Films with (110) faces: work function and maximum atomic spin moment

Below are work function and maximum atomic spin moment of 12 films with (110) faces. All values were calculated with r2SCAN using VASP. All geometries come from a prior relaxation with PBE.

| crystal | crystal structure | film | work function (eV) | max. spin moment of an atom (μB) |
|---|---|---|---|---|
| MnPtSb(110) | half-Heusler | 6.6 Å | 4.6 | 4.20 |
| MnCoPd2(110) | Pmmm | 4.4 Å | 4.7 | 4.22 |
| MnGa(110) | P4/mmm | 9.6 Å | 4.6 | 3.71 |
| AlFe3(110) | – | 8 Å, Fe at the surface | 4.7 | 2.83 |
| CoNiCu(110) | I4mm | 7.1 Å | 4.6 | 2.04 |
| FeCo(110) | CsCl type | 6.0 Å | 4.8 | 3.07 |
| Fe2NiRu(110) | P4/mmm | 8.4 Å | 4.8 | 3.27 |
| GdO(110) | zinc blende | 5.7 Å | 3.0 | 6.84 |
| MnCo3(110) | Pmmm | 8.1 Å | 4.6 | 3.88 |
| VNiSi(110) | half-Heusler | 3.9 Å | 4.5 | 1.27 |
| CrAu4(110) | I4/m | 13.9 Å | 4.9 | 3.94 |
| NiMoSi(110) | half-Heusler | 5.9 Å | 4.4 | 0.00 |

The maximum atomic spin moment is largest for GdO(110) at 6.84 μB and smallest for NiMoSi(110) at 0.00 μB. In this set, maximum atomic spin moment shows no clear dependence on work function.